### Density and volume per atom of crystals of space group I-4

Using the unnamed code with PBE, we computed the density and volume per atom of 14 crystals of space group I-4. The table summarizes the results. The mean atomic mass column is taken from the formulas rather than computed.

| crystal | density (g/cm³) | mean atomic mass (u) | volume per atom (Å³) |
|---|---|---|---|
| BaCaHfSnO6 | 6.82 | 57 | 13.9 |
| Hg2GeSe4 | 6.63 | 113 | 28.2 |
| HfTi2SnO8 | 6.56 | 43 | 11.0 |
| ScGaIn2N4 | 5.72 | 50 | 14.5 |
| In2CuAgSe4 | 5.49 | 90 | 27.1 |
| Cd4SiGeO8 | 5.48 | 48 | 14.7 |
| GaInAg2Se4 | 5.44 | 90 | 27.3 |
| Cu2HgSnS4 | 5.42 | 72 | 22.0 |
| Ga2CdTe4 | 5.37 | 109 | 33.7 |
| LiIn2CuTe4 | 5.17 | 101 | 32.5 |
| LiIn2CuSe4 | 4.89 | 77 | 26.1 |
| Ga2HgS4 | 4.69 | 67 | 23.7 |
| LiIn2CuS4 | 3.95 | 54 | 22.5 |
| AsPS4 | 2.45 | 39 | 26.4 |

The largest volume per atom in the table belongs to Ga2CdTe4 (33.7 Å³), the smallest to HfTi2SnO8 (11.0 Å³). On the whole, entries whose volume per atom is larger also show a higher mean atomic mass. AsPS4 runs against this trend: its volume per atom is larger than that of BaCaHfSnO6 (26.4 Å³ against 13.9 Å³), yet its mean atomic mass, at 39 u, is lower than the 57 u of BaCaHfSnO6.